The table below lists the effective hole mass, bulk modulus, effective electron mass and Debye temperature of 14 crystals that contain cadmium, calculated with PBEsol in SIESTA.

| crystal | hole mass (mₑ) | bulk modulus (GPa) | electron mass (mₑ) | elastic Debye temperature (K) |
|---|---|---|---|---|
| MgZn2CdO4 (Amm2) | 0.509 | 110.2 | 0.177 | 284.53 |
| ZnCd3SeS3 (R3m) | 0.301 | 70.0 | 0.119 | 221.44 |
| CdAg2SiS4 (I-42m) | 0.882 | 68.9 | 0.179 | 225.25 |
| ScCdPS (R3m) | 1.673 | 68.2 | 0.252 | 205.51 |
| Zn2CdHgS4 (P-42m) | 0.270 | 67.8 | 0.116 | 233.65 |
| ZnCdHg2S4 (P-42m) | 0.178 | 65.3 | 0.064 | 186.88 |
| MgCd3SeS3 (R3m) | 0.363 | 63.0 | 0.151 | 218.05 |
| CdS (zinc blende) | 0.290 | 62.8 | 0.122 | 220.67 |
| ZnCdSeS (P3m1) | 0.273 | 59.4 | 0.106 | 217.62 |
| MgCd3Se2S2 (Cmm2) | 0.349 | 54.7 | 0.127 | 208.36 |
| ZnCd3TeSe3 (R3m) | 0.164 | 52.7 | 0.064 | 182.89 |
| ZnCd3Te2Se2 (Cmm2) | 0.159 | 49.3 | 0.063 | 175.20 |
| ZnCd3Te3Se (R3m) | 0.167 | 47.1 | 0.065 | 170.53 |
| MgCdHgTe3 (P3m1) | 0.130 | 43.5 | 0.050 | 153.24 |

Of all entries, MgZn2CdO4 has the highest bulk modulus at 110.2 GPa, while MgCdHgTe3 has the lowest at 43.5 GPa. By and large, Debye temperature increases along with bulk modulus across these crystals. Against the tendency, ScCdPS shows a higher bulk modulus than CdS (68.2 GPa vs. 62.8 GPa), while its Debye temperature is lower (205.51 K vs. 220.67 K).